For 19 crystals of space group P4/mmm, the minimum optical phonon frequency and volume per atom were calculated with HSE06 using the unnamed code, and the results are given below.

\begin{tabular}{lrr}
\hline
crystal & min. optical phonon at Γ (cm⁻¹) & volume per atom (Å³) \\
\hline
Ga2PN & -262.95 & 13.25 \\
V5Mo3 & -88.93 & 13.80 \\
BaNaZr2O6 & -50.35 & 14.47 \\
Ta5Mo3 & -27.11 & 16.95 \\
In5Ag & 15.45 & 24.79 \\
GaAu5P & 28.79 & 17.84 \\
Nb5Co4W & 32.80 & 14.43 \\
Nb5Mo3 & 44.58 & 16.74 \\
BaNaNb2O6 & 54.26 & 12.91 \\
Al2CuPt3 & 67.98 & 14.00 \\
Cu5Ag & 78.22 & 13.00 \\
NiPt2Sn & 85.82 & 15.04 \\
AlGa4Co5 & 86.00 & 11.37 \\
Al3Cu2Ru & 117.06 & 13.25 \\
ZrNbN2 & 138.23 & 11.17 \\
Ti2NiW & 148.27 & 14.68 \\
VMo7 & 156.70 & 15.10 \\
Ti2AlW & 188.34 & 16.05 \\
NbVMo2 & 199.15 & 15.30 \\
\hline
\end{tabular}

At the upper end of the range of minimum optical phonon frequency lies NbVMo2 with 199.15 cm⁻¹. At the lower end lies Ga2PN with −262.95 cm⁻¹. No clear relation between the volume per atom and the minimum optical phonon frequency is seen in this table. The series V5Mo3 −88.93 cm⁻¹, Nb5Mo3 44.58 cm⁻¹, Ta5Mo3 −27.11 cm⁻¹ differs only in one element, taken from successive periods of the same group. The minimum optical phonon frequency changes direction along the series. Negative frequencies in the table above stand for imaginary phonon frequencies, and their presence means that the structure is not stable in the form considered.